## Exercise: band gap and electron affinity for a set of films with (11-20) faces

The table below listed the band gap and electron affinity of 11 films with (11-20) faces, all calculated with r2SCAN+rVV10 in VASP. The structures used here had first been relaxed with a different method, r2SCAN.

| crystal | crystal structure | film | band gap (eV) | electron affinity (eV) |
|---|---|---|---|---|
| NaCNO(11-20) | R3m | 5.2 Å | 4.990 | 1.235 |
| MgZn4S5(11-20) | R3m | 5.8 Å | 3.201 | 3.145 |
| Al2CO(11-20) | P-6m2 | 6.9 Å | 2.659 | 2.752 |
| Ca3SeS2(11-20) | P-6m2 | 8.0 Å | 2.649 | 2.203 |
| MgZnO2(11-20) | P3m1 | 9.8 Å | 2.535 | 3.322 |
| MgBeHgS3(11-20) | P3m1 | 5.8 Å | 2.448 | 3.607 |
| Ga2AsN(11-20) | R3m | 3.6 Å | 2.362 | 3.348 |
| In2AsP(11-20) | P3m1 | 4.2 Å | 2.163 | 3.518 |
| Al3SbAs2(11-20) | P3m1 | 4.1 Å | 2.110 | 3.643 |
| CdPbSeS(11-20) | P3m1 | 8.1 Å | 1.729 | 3.879 |
| InAlSb2(11-20) | R3m | 11.2 Å | 0.829 | 4.118 |

Reading down the column, we found the largest band gap for NaCNO(11-20) (4.990 eV) and the smallest band gap for InAlSb2(11-20) (0.829 eV). Crystals with a larger electron affinity mostly had a smaller band gap, though the tendency was not strict.

Comparing MgZn4S5(11-20) with Ca3SeS2(11-20) gave a counterexample. The electron affinity of MgZn4S5(11-20), 3.145 eV, was larger than that of Ca3SeS2(11-20), 2.203 eV, whereas its band gap, 3.201 eV, was larger than the 2.649 eV found for Ca3SeS2(11-20). The 3 crystals that contain oxygen had a mean band gap of 3.395 eV, against 2.186 eV for the rest.